**Elastic constant C33 and density of crystals that contain cobalt**

Here are calculated values for 14 crystals that contain cobalt, covering elastic constant C33 and density, obtained with PET-OMat-S using UPET.

```
crystal              C33 (GPa)  density (g/cm³)
Co3RuSi8 (R-3m)          249.0            5.180
TiAl5Co (P4/mmm)         203.8            3.728
InCoNi (P3m1)            241.6            9.271
FeCo3Pt2 (P3m1)          307.1           13.444
AlInCo2Cu2 (P-6m2)       244.8            7.947
Co3Pt2Si10 (I4/mmm)      205.4            6.658
Co9Mo (P-6m2)            344.3            9.143
CoPtSi4 (P4/mmm)         203.6            7.034
Cr3CoNiPd (P4mm)         225.8            8.362
GaFe2Co3 (P4/mmm)        232.8            8.491
MnFe5CoNi (P4/mmm)       206.6            8.269
VCo4Ru5 (P4/mmm)         290.3           10.288
Co2Ni9Pt (P4/mmm)        272.3           10.350
Co2NiPt (I4/mmm)         245.7           12.685
```

There is a general tendency for the density to be higher where the elastic constant C33 is higher, with some exceptions. This does not hold for Co3RuSi8 and Cr3CoNiPd: the elastic constant C33 of Co3RuSi8 is higher (249.0 GPa compared with 225.8 GPa), but its density is lower, 5.180 g/cm³ against 8.362 g/cm³. A further case that does not fit is Co9Mo compared with Co2NiPt: even with the higher elastic constant C33 of the two, 344.3 GPa against 245.7 GPa, Co9Mo shows a lower density of 9.143 g/cm³, while Co2NiPt sits at 12.685 g/cm³. The elastic constant C33 is highest for Co9Mo, at 344.3 GPa, and lowest for CoPtSi4, at 203.6 GPa.